### Calculated bulk moduli of crystals of space group Pm-3m

The table below lists the bulk moduli of 15 crystals of space group Pm-3m, which I calculated with LDA in the unnamed plane-wave code. One column differs from the others: the mean atomic mass is given by the formula, not by the calculations.

| crystal | bulk modulus (GPa) | mean atomic mass (u) |
|---|---|---|
| HfPt3 | 275 | 190.93 |
| Pt3Sn | 246 | 175.99 |
| Ni3SnN | 218 | 61.76 |
| ZrAl3 | 114 | 43.04 |
| MoTc3 | 323 | 96.74 |
| HfRh3 | 264 | 121.81 |
| Ni3Sn | 209 | 73.70 |
| Fe3Ge | 207 | 60.04 |
| SrCoO3 | 191 | 38.91 |
| Ca3GeO | 71 | 41.77 |
| Co3InN | 247 | 61.13 |
| ErPt3 | 213 | 188.12 |
| Cu3Pd | 199 | 74.26 |
| ScCo3C | 253 | 46.75 |
| Al3V | 130 | 32.97 |

- The bulk modulus ranges from 71 GPa for Ca3GeO up to 323 GPa for MoTc3.
- Broadly, I see mean atomic mass and bulk modulus rising and falling together here, in the sense that a higher mean atomic mass tends to come with a higher bulk modulus.
- Compare Cu3Pd and ScCo3C. The mean atomic mass is 74.26 u for Cu3Pd and 46.75 u for ScCo3C, the bulk modulus 199 GPa and 253 GPa. Here the crystal with the higher mean atomic mass has the lower bulk modulus, contrary to the trend.